The table gives density, volume per atom and band gap for 10 crystals of space group P4/mmm that contain oxygen, calculated with optB88-vdW in SIESTA.

| crystal | density (g/cm³) | volume per atom (Å³) | band gap (eV) |
|---|---|---|---|
| Ba2TaRuO6 | 7.9 | 13.66 | 0.00 |
| Ba2TiTaO6 | 7.4 | 13.53 | 0.00 |
| ZnCdSn2O4 | 6.8 | 14.57 | 0.00 |
| Rb2TaNbO6 | 6.7 | 13.36 | 1.39 |
| OsTcO6 | 6.0 | 13.35 | 0.00 |
| K2TaNbO6 | 5.8 | 12.94 | 1.46 |
| TcWO6 | 5.7 | 13.75 | 0.00 |
| Na2TaNbO6 | 5.5 | 12.52 | 1.55 |
| MgO | 2.2 | 15.23 | 1.68 |
| Li4SO | 1.7 | 12.05 | 2.84 |

Crystals with a larger band gap mostly have a lower density. One exception: Rb2TaNbO6 has a larger band gap than TcWO6, 1.39 eV against 0.00 eV, but a higher density, 6.7 g/cm³ against 5.7 g/cm³. Along Na2TaNbO6 1.55 eV, K2TaNbO6 1.46 eV, Rb2TaNbO6 1.39 eV only one element changes, moving down its group. Each step lowers the band gap.